Here, 11 crystals that contain tellurium are listed with their formation energy, band gap and density. Each value was computed with PBE+D3 in CP2K 2026.2.

<table>
<tr><th>crystal</th><th>structure</th><th>formation energy (eV/atom)</th><th>band gap (eV)</th><th>density (g/cm³)</th></tr>
<tr><td>Mg4Te3Se</td><td>P-4m2</td><td>-0.910</td><td>2.079</td><td>3.629</td></tr>
<tr><td>MgCdTe2</td><td>I-42d</td><td>-0.680</td><td>1.320</td><td>4.742</td></tr>
<tr><td>Sn3TeSeS4</td><td>P3m1</td><td>-0.325</td><td>0.000</td><td>5.028</td></tr>
<tr><td>CuAg2TeS3I</td><td>Cm</td><td>-0.192</td><td>0.800</td><td>5.352</td></tr>
<tr><td>Zn4Te3Se</td><td>P-4m2</td><td>-0.486</td><td>1.031</td><td>5.513</td></tr>
<tr><td>CdPbTe2</td><td>P3m1</td><td>-0.377</td><td>0.587</td><td>5.886</td></tr>
<tr><td>GaTlTeSe</td><td>P-6m2</td><td>-0.293</td><td>0.000</td><td>6.321</td></tr>
<tr><td>Bi4Sb4Te5SeS6</td><td>Pm</td><td>-0.224</td><td>0.554</td><td>6.403</td></tr>
<tr><td>GeSn3Te8</td><td>P2/m</td><td>-0.109</td><td>0.000</td><td>6.605</td></tr>
<tr><td>ZnHg2Te3</td><td>Imm2</td><td>-0.206</td><td>0.000</td><td>7.074</td></tr>
<tr><td>Bi4TeSe3S2</td><td>Cm</td><td>-0.350</td><td>0.286</td><td>7.213</td></tr>
</table>

The highest formation energy in the table belongs to GeSn3Te8 (-0.109 eV/atom). The lowest formation energy belongs to Mg4Te3Se (-0.910 eV/atom). The columns for formation energy and band gap show a trend. The band gap mostly decreases as the formation energy increases. One exception can be seen when CuAg2TeS3I is compared with Sn3TeSeS4. CuAg2TeS3I has the higher formation energy, -0.192 eV/atom against -0.325 eV/atom. But its band gap is larger, 0.800 eV against 0.000 eV.